**Calculated density of states near the Fermi level, degree of spin polarisation near the Fermi level and maximum atomic spin moment, crystals of space group Fmmm**

I computed density of states near the Fermi level, degree of spin polarisation near the Fermi level and maximum atomic spin moment for 11 crystals of space group Fmmm with PBE, using SIESTA 5.4.2. The results are in the table. Structural relaxation was done separately, with PBEsol. Unlike the other columns, the mean atomic mass needs no calculation. The formula gives it.

| crystal | DOS within 0.2 eV of the Fermi level (states/eV per atom) | degree of spin polarisation (%) | max. spin moment of an atom (μB) | mean atomic mass (u) |
|---|---|---|---|---|
| VMnB | 0.9 | 1 | 0.516 | 39 |
| MnFe2Co2 | 1.1 | 9 | 2.441 | 57 |
| FeNiB | 0.8 | 13 | 1.735 | 42 |
| NbMnB | 0.7 | 16 | 1.139 | 53 |
| FeCoB | 0.7 | 21 | 1.947 | 42 |
| MnFe2 | 1.1 | 48 | 2.137 | 56 |
| FeNi | 0.8 | 59 | 2.666 | 57 |
| Fe2Co3Pt3 | 0.8 | 60 | 2.926 | 109 |
| MnGa2Hg2 | 0.4 | 61 | 1.668 | 119 |
| Fe2Co3Ni3 | 0.8 | 63 | 2.722 | 58 |
| Fe2Co3Pd3 | 0.8 | 69 | 2.962 | 76 |

Where the maximum atomic spin moment is larger, the degree of spin polarisation near the Fermi level is mostly higher as well. MnFe2Co2 and MnGa2Hg2 go against this. MnFe2Co2 has the larger maximum atomic spin moment (2.441 μB against 1.668 μB), yet its degree of spin polarisation near the Fermi level is lower: 9 % against 61 %.

Replacing one element by the next in its group gives no steady trend in the maximum atomic spin moment: Fe2Co3Ni3 2.722 μB, Fe2Co3Pd3 2.962 μB, Fe2Co3Pt3 2.926 μB. Averaged over the 8 crystals that contain iron, the maximum atomic spin moment is 2.442 μB. For the others it is 1.108 μB. Of all entries, Fe2Co3Pd3 has the largest maximum atomic spin moment (2.962 μB) and VMnB the smallest (0.516 μB).